### Films that contain tin: surface energy, work function and mean nearest-neighbour distance

In VASP, with r2SCAN, the surface energy, work function and mean nearest-neighbour distance were calculated for 13 films that contain tin, and the table reports the results.

\begin{tabular}{lrrrrr}
\hline
crystal & crystal structure & film & surface energy (J/m²) & work function (eV) & mean nearest-neighbour distance (Å) \\
\hline
AuSn(110) & P4/mmm & 19.5 Å & 0.42 & 4.364 & 2.968 \\
SnSe(110) & rock salt & 6.3 Å & 0.51 & 4.123 & 2.917 \\
CuAuSnBi(11-20) & P3m1 & 4.4 Å & 0.51 & 4.404 & 2.588 \\
Ge2Sn3(100) & P4/mbm & 4.0 Å & 0.35 & 4.602 & 2.925 \\
BaSn5(11-20) & P6/mmm & 8.0 Å & 0.49 & 3.667 & 3.160 \\
RhSn(001) & P2\_13 & 10.3 Å & 1.07 & 4.445 & 2.655 \\
ScSn3(0001) & P6\_3/mmc & 8.4 Å & 0.37 & 3.864 & 3.058 \\
Ag2PdSn(100) & Pmmn & 7.0 Å & 0.85 & 4.535 & 2.794 \\
CuAg2Sn(010) & P2\_1/m & 6.8 Å & 0.80 & 4.443 & 2.737 \\
Si2GeSnC2(11-20) & P3m1 & 7.0 Å & 1.15 & 4.896 & 1.970 \\
Pd3Sn(111) & Cu3Au type & 11.5 Å & 1.27 & 4.702 & 2.804 \\
GaSnTe2(110) & P4/mmm & 12.2 Å & 0.16 & 4.592 & 2.943 \\
CoCuSn2(10-10) & P-3m1 & 13.8 Å & 1.16 & 4.366 & 2.525 \\
\hline
\end{tabular}

Of all entries, BaSn5(11-20) shows the largest mean nearest-neighbour distance and Si2GeSnC2(11-20) the smallest, with 3.160 Å and 1.970 Å respectively. In general, a higher surface energy goes with a smaller mean nearest-neighbour distance in this table. With a surface energy of 1.27 J/m², Pd3Sn(111) exceeds CuAuSnBi(11-20) (0.51 J/m²) in this respect, yet the mean nearest-neighbour distance of Pd3Sn(111), 2.804 Å, is larger than that of CuAuSnBi(11-20), 2.588 Å.